Using VASP 6.6.1 with SG4, the lattice parameter a and minimum direct gap were calculated for 9 crystals of space group R3m, and the results are gathered in the table.

| crystal | a (Å) | minimum direct gap (eV) |
|---|---|---|
| MgCd4Te5 | 4.5862 | 0.931 |
| Al2SbAs | 4.1759 | 0.392 |
| AlTlAsP | 4.1261 | 0.208 |
| AlInAsP | 4.0811 | 1.222 |
| Ga3AlAs4 | 4.0016 | 0.697 |
| AlGaAsP | 3.9221 | 1.196 |
| AlGa3P4 | 3.8426 | 1.751 |
| B2SbAs | 3.5339 | 1.401 |
| Ga3AlN4 | 3.1536 | 2.113 |

Broadly, crystals with a larger lattice parameter a tend to have a smaller minimum direct gap. Still, there are departures from the trend, such as MgCd4Te5 and AlTlAsP. Here MgCd4Te5 has the larger lattice parameter a, at 4.5862 Å against 4.1261 Å, while its minimum direct gap is larger, at 0.931 eV against 0.208 eV.

Compare AlTlAsP (lattice parameter a 4.1261 Å, minimum direct gap 0.208 eV) with AlInAsP (lattice parameter a 4.0811 Å, minimum direct gap 1.222 eV): nearly equal in lattice parameter a, yet clearly apart in minimum direct gap. When a single element is replaced by the next heavier member of its group, the lattice parameter a increases each time (AlGaAsP 3.9221 Å, AlInAsP 4.0811 Å, AlTlAsP 4.1261 Å).